### Computed Young's modulus and lattice parameter a for a set of crystals of space group I4/mmm that contain cobalt

The table below lists the Young's modulus and lattice parameter a of 6 crystals of space group I4/mmm that contain cobalt. All values were calculated with PBE in CP2K 2026.2.

```
crystal,Young's modulus (GPa),a (Å)
CoNi2Ge6,93.09,4.0742
Al2Co,162.42,3.0432
CoIr2Si6,104.89,3.9054
CoPt2Si6,118.44,3.9331
CoNi2Sn6,85.28,4.4764
CoPd2Si6,104.66,3.8489
```

Of the crystals in the table, Al2Co has the highest Young's modulus, at 162.42 GPa, and CoNi2Sn6 has the lowest, at 85.28 GPa. The Young's modulus mostly runs against the lattice parameter a, so that a larger lattice parameter a tends to come with a lower Young's modulus. One exception is CoPt2Si6 compared with CoPd2Si6: its lattice parameter a is larger, 3.9331 Å against 3.8489 Å, but its Young's modulus of 118.44 GPa is higher than the 104.66 GPa of CoPd2Si6.